**Computed data for point defects in crystals that contain palladium: substitution energy, density of states near the Fermi level and distance to the site's neighbours**

Listed below are the substitution energy, density of states near the Fermi level and distance to the site's neighbours of 11 point defects in crystals that contain palladium. All values were calculated with PBE in VASP.

```
crystal   crystal structure                                                               defect  substitution energy (eV)  DOS within 0.4 eV of the Fermi level (states/eV per atom)  mean distance to neighbours (Å)
PdIrGe                P-62m                                           Si-doped, cell of 27 atoms                     -0.81                                                       0.67                             2.56
PdSe2                  Pa-3                                           Cu-doped, cell of 24 atoms                      0.47                                                       0.57                             2.62
CaPd2Ge2             I4/mmm  Bi-doped, −1.5% biaxial strain in the (001) plane, cell of 25 atoms                      0.90                                                       0.53                             2.77
PdSe              NiAs type                                           Au-doped, cell of 36 atoms                      0.87                                                       0.56                             2.77
ZnAl4Pd                I422                                           Sn-doped, cell of 24 atoms                      1.21                                                       0.32                             2.80
ZnPd                 P4/mmm                                           In-doped, cell of 32 atoms                      1.76                                                       0.29                             2.82
PdSi                  P2_13                                           Ga-doped, cell of 32 atoms                     -0.65                                                       0.38                             2.83
CdPd5Se              P4/mmm                                           Mg-doped, cell of 28 atoms                     -0.96                                                       0.38                             2.84
Pd4Si3Ge                 R3                                           As-doped, cell of 32 atoms                      0.34                                                       0.37                             2.87
LiTlPd2              I4/mmm                                           Pb-doped, cell of 32 atoms                     -0.15                                                       0.28                             2.88
PdBi              NiAs type                                           Pb-doped, cell of 32 atoms                      0.15                                                       0.51                             2.89
```

Si-doped PdIrGe has the highest density of states near the Fermi level in the table (0.67 states/eV per atom), and Pb-doped LiTlPd2 has the lowest density of states near the Fermi level (0.28 states/eV per atom). In general, the density of states near the Fermi level is lower for crystals whose distance to the site's neighbours is larger. Pb-doped PdBi runs against this tendency: its distance to the site's neighbours is larger than that of In-doped ZnPd (2.89 Å vs. 2.82 Å), but its density of states near the Fermi level is higher (0.51 states/eV per atom vs. 0.29 states/eV per atom). With almost equal distance to the site's neighbours (2.88 Å vs. 2.89 Å), Pb-doped LiTlPd2 and Pb-doped PdBi still differ clearly in density of states near the Fermi level (0.28 states/eV per atom vs. 0.51 states/eV per atom). The defects considered are neutral, and the pure elements serve as the reservoirs for exchanged atoms.